Calculated values of the density, formation energy and mean nearest-neighbour distance follow for 17 crystals of three elements. The method is MACE-MPA-0, and the program is MACE 0.3.16.

| crystal | structure | density (g/cm³) | formation energy (eV/atom) | mean nearest-neighbour distance (Å) |
|---|---|---|---|---|
| Si2SnO6 | C222 | 3.03 | -2.452 | 1.66 |
| LiTaO3 | R3 | 6.49 | -2.744 | 1.93 |
| AlBiO3 | R3m | 8.03 | -2.226 | 1.96 |
| YGaO3 | R-3c | 6.03 | -2.788 | 2.04 |
| ZrTi2N3 | C2/c | 6.00 | -1.706 | 2.14 |
| TiTaC | P-3m1 | 9.93 | -0.641 | 2.15 |
| TiTa3C4 | C2/m | 12.14 | -0.750 | 2.20 |
| GePb2C | R3m | 8.26 | 0.929 | 2.43 |
| Ir4Si3Ge | Pm | 12.99 | -0.605 | 2.44 |
| LuCo4Ni | P-6m2 | 9.64 | -0.171 | 2.49 |
| Sc3BBi | Pm-3m | 5.75 | -0.540 | 2.53 |
| Li3ICl2 | I4/mmm | 2.85 | -1.659 | 2.54 |
| FeNi4Pt2 | R-3m | 12.64 | -0.004 | 2.55 |
| CdHg3S4 | P-43m | 6.50 | -0.261 | 2.59 |
| BaPtSi3 | I4mm | 6.91 | -0.602 | 2.66 |
| Sn4Se7S | R3m | 5.34 | -0.366 | 2.71 |
| AlIn2Sb3 | P-3m1 | 6.35 | 0.011 | 2.96 |

In the table, GePb2C has the highest formation energy, at 0.929 eV/atom, and YGaO3 has the lowest formation energy, at -2.788 eV/atom. A larger mean nearest-neighbour distance generally goes with a higher formation energy. BaPtSi3 and GePb2C run against this tendency. BaPtSi3 has the larger mean nearest-neighbour distance, 2.66 Å against 2.43 Å, but its formation energy, -0.602 eV/atom, is lower than the 0.929 eV/atom of GePb2C. For GePb2C, the mean nearest-neighbour distance is 2.43 Å and the formation energy is 0.929 eV/atom. For Ir4Si3Ge, these are 2.44 Å and -0.605 eV/atom. The mean nearest-neighbour distance is nearly the same, the formation energy clearly is not. Averaged over the 4 crystals that contain oxygen, the formation energy is -2.553 eV/atom. Averaged over the others, it is -0.490 eV/atom.